## Computed electron affinity and band gap across single layers

Calculated electron affinity and band gap are given for 10 single layers, using PBE+D3(BJ) as implemented in the unnamed code.

```
crystal,electron affinity (eV),band gap (eV)
MgCl2,2.2,6.07
CuCl2,6.3,0.24
MoSeS,4.0,1.58
Sb4Se3S3,4.9,0.56
HfSn2SeS5,5.5,0.58
CaPb3I8,3.6,2.80
WMoSe4,3.6,1.52
ZrHfS4,5.3,1.10
GeSn2Se6,5.3,0.48
WMoO4,5.3,1.16
```

Band gaps range from 0.24 eV for CuCl2 to 6.07 eV for MgCl2. Where the band gap is larger, the electron affinity is usually smaller. An exception is HfSn2SeS5, whose band gap of 0.58 eV exceeds that of GeSn2Se6 (0.48 eV), yet whose electron affinity (5.5 eV) is larger than that of GeSn2Se6 (5.3 eV). A further exception is ZrHfS4: its band gap of 1.10 eV is larger than the 0.56 eV of Sb4Se3S3, yet its electron affinity of 5.3 eV is larger than that of Sb4Se3S3 (4.9 eV).